**Crystals of space group Cm: calculated minimum direct gap, density and formation energy**

Using rev-vdW-DF2 in VASP 6.6.1, we computed the minimum direct gap, density and formation energy of 7 crystals of space group Cm. The table summarizes what came out.

| crystal | minimum direct gap (eV) | density (g/cm³) | formation energy (eV/atom) |
|---|---|---|---|
| Al3InB2N6 | 1.004 | 3.546 | −0.7896 |
| GeSn2Se3S3 | 0.519 | 5.046 | −0.3316 |
| Ga3InSe4 | 0.432 | 5.074 | −0.5288 |
| Sc4Te5Se | 0.391 | 5.285 | −1.1616 |
| GeSb2Te3Se | 0.206 | 6.177 | −0.1323 |
| BiSb3Te2Se4 | 0.251 | 6.478 | −0.2221 |
| Hf4Se3S5 | 0.675 | 6.643 | −1.5846 |

The formation energy spans a range from −1.5846 eV/atom for Hf4Se3S5 up to −0.1323 eV/atom for GeSb2Te3Se. The table shows an inverse tendency between minimum direct gap and formation energy. A larger minimum direct gap mostly comes with a lower formation energy. GeSn2Se3S3 and Sc4Te5Se go against this tendency. The minimum direct gap of GeSn2Se3S3 (0.519 eV) is larger than that of Sc4Te5Se (0.391 eV), yet its formation energy (−0.3316 eV/atom) is higher than the formation energy of Sc4Te5Se (−1.1616 eV/atom).